In this table, 11 sheets that contain tellurium appear with their mean nearest-neighbour distance and band gap. None of the numbers were measured. All were calculated with PW91 in VASP.

```
crystal     mean nearest-neighbour distance (Å)  band gap (eV)
W2MoTe3Se3                                 2.62          1.266
MoTeSe                                     2.62          1.258
WMo2Te3Se3                                 2.61          1.227
InGeSbTe4                                  2.96          0.000
TiTe2                                      2.78          0.000
MoTeS                                      2.54          0.255
GeSb2Te4                                   2.99          0.314
TiTeS                                      2.54          0.000
GeBiSbTe4                                  3.01          0.298
NbTeS                                      2.60          0.000
HfTe2                                      2.90          0.000
```

A close match in mean nearest-neighbour distance does not mean a close match in band gap. WMo2Te3Se3 has 2.61 Å and NbTeS 2.60 Å, yet the band gap is 1.227 eV for the one and 0.000 eV for the other. As far as this table goes, band gap does not follow mean nearest-neighbour distance in any clear way.